**Transverse speed of sound, Poisson's ratio and mean nearest-neighbour distance computed for crystals of four elements**

Calculations with PET-MAD-S 1.6 in UPET give the transverse speed of sound, Poisson's ratio and mean nearest-neighbour distance of the 14 crystals of four elements shown in the table.

```
crystal	structure	transverse speed of sound (km/s)	Poisson's ratio	mean nearest-neighbour distance (Å)
Ti3Al2WC2	P3m1	4.3	0.19	2.28
Ga2SbAsN2	P3m1	2.1	0.37	2.14
Sr6BiSbN2	Fm-3m	2.7	0.19	2.81
TiNb3WC5	R3m	4.1	0.26	2.20
Ba2YScSe5	Cmc2_1	2.2	0.26	2.84
MgIn2SnAs4	Aem2	2.2	0.31	2.61
Li2Zn2SbP	P-4m2	3.0	0.20	2.55
BaYSe2F	P4/mmm	2.6	0.27	2.70
Li4Zn4SbP3	P-43m	3.4	0.19	2.52
Zn3Hg2SeS4	R3m	1.9	0.34	2.41
Zn2Cd3HgTe6	P1	1.6	0.32	2.71
Ca3Ag3AsP2	P-6	2.8	0.25	2.78
GeSnTeS	P4/mmm	2.3	0.26	2.94
ZrHfTa2Si2	Fmm2	2.9	0.25	2.66
```

As a rule, though not without exception, a crystal with a higher transverse speed of sound has a lower Poisson's ratio. Compare TiNb3WC5 and Sr6BiSbN2: the transverse speed of sound is 4.1 km/s for TiNb3WC5 and 2.7 km/s for Sr6BiSbN2, so TiNb3WC5 has the higher transverse speed of sound. Its Poisson's ratio, however, is higher: 0.26 against 0.19. Split the table into the 3 crystals that contain arsenic and the rest. The mean Poisson's ratio is 0.31 for the first group and 0.25 for the second.

The calculations leave open whether each of these crystals can be made. Some exist only on paper.